For 11 crystals that contain tellurium, the densities of states near the Fermi level were calculated with r2SCAN using VASP 6.6.1, and the results are collected in the table below. The crystal structures were relaxed beforehand with rVV10. The calculations do not produce the mean atomic mass, which is determined by the formula of each crystal.

| crystal | mean atomic mass (u) | DOS within 0.2 eV of the Fermi level (states/eV per atom) |
|---|---|---|
| NbTeS (P-6m2) | 84 | 1.143 |
| TaTeS (P-6m2) | 114 | 1.069 |
| TiTeS (P-6m2) | 69 | 0.617 |
| HgSnTeSe (R3m) | 131 | 0.412 |
| Hg3SnTe2Se2 (Pm) | 142 | 0.399 |
| MoSnTe4 (P-6m2) | 121 | 0.369 |
| HfSnTe2Se2 (P2/m) | 118 | 0.353 |
| WSnTe2Se2 (P3m1) | 119 | 0.331 |
| GaGe2SbTe5 (P3m1) | 108 | 0.285 |
| ZrWTe2Se2 (P3m1) | 115 | 0.225 |
| CdSnTeSe (R3m) | 109 | 0.074 |

Of the crystals listed, NbTeS has the highest density of states near the Fermi level (1.143 states/eV per atom) and CdSnTeSe the lowest (0.074 states/eV per atom). In this table, the density of states near the Fermi level and the mean atomic mass show no clear relationship. The 3 crystals that contain sulfur have a mean density of states near the Fermi level of 0.943 states/eV per atom, compared with 0.306 states/eV per atom for the rest.